How crystals that contain silver compare: volume per atom, minimum direct gap and effective electron mass

VASP 6.6.1 was used to compute the volume per atom, minimum direct gap and effective electron mass of 8 crystals that contain silver with PBE. The table collects the results.

```
crystal    structure  volume per atom (Å³)  minimum direct gap (eV)  electron mass (mₑ)
Li7AgO4        P-43m                 9.564                      2.5               0.542
LiAg3Cl4       P-43m                25.866                      2.0               0.387
ZnAgP2HO7        P-1                11.809                      2.7               0.478
AgTe            Pnma                27.348                      0.3               0.197
CaAg2O2         C2/c                18.846                      1.4               0.949
LiAgCl2         P3m1                24.283                      2.4               0.423
Li4AgF5       I4/mmm                11.086                      2.6               0.852
Ag3PS4         I-42m                22.150                      1.2               0.197
```

AgTe has the largest volume per atom in the table, at 27.348 Å³. Li7AgO4 has the smallest, at 9.564 Å³. In most cases, the crystal with the larger effective electron mass has the smaller volume per atom.

Not every crystal fits. CaAg2O2 has a larger effective electron mass than Li7AgO4, 0.949 mₑ against 0.542 mₑ. Yet its volume per atom is larger, 18.846 Å³ against 9.564 Å³. 3 crystals in the table contain oxygen. Their mean volume per atom is 13.406 Å³. For the rest, it is 22.147 Å³.